## Calculated shear modulus, bulk modulus and maximum zone-centre phonon frequency without LO shift: crystals that contain carbon

What the table holds is the shear modulus, bulk modulus and maximum zone-centre phonon frequency without LO shift of 11 crystals that contain carbon, and every value comes from an r2SCAN calculation run in the unnamed code.

```
crystal      structure  shear modulus (GPa)  bulk modulus (GPa)  max. phonon at Γ, no LO shift (cm⁻¹)
Sn5C3            P-43m                42.27               90.23                                480.05
SnC        zinc blende                92.35              136.92                                559.64
Ti3Al2WC2         P3m1               130.27              167.09                                680.54
ZrAlC2            R-3m                81.18              204.10                                647.13
Zr2HfCN2         P-3m1               172.52              248.18                                596.24
HfTiCN            P3m1               147.80              253.38                                724.57
Ta3MoC2           P3m1               145.57              273.63                                657.76
HfNb2CN2         P-3m1               167.93              277.96                                654.62
WMoC              P3m1               161.18              309.56                                613.27
Nb2VCN2          P-6m2               191.18              310.45                                675.82
TaMo3C4          Pm-3m               184.46              344.36                                607.47
```

Of all the crystals here, Nb2VCN2 gives the highest shear modulus, 191.18 GPa, and Sn5C3 the lowest shear modulus, 42.27 GPa. As a rough rule in this table, a higher shear modulus goes along with a higher bulk modulus, with some exceptions.

One exception is Zr2HfCN2 against Ta3MoC2: Zr2HfCN2 has the higher shear modulus (172.52 GPa against 145.57 GPa), yet its bulk modulus is lower, 248.18 GPa against 273.63 GPa. Split the table into the 4 crystals that contain nitrogen and the others, and the mean shear modulus is 169.86 GPa for the first group and 119.61 GPa for the second.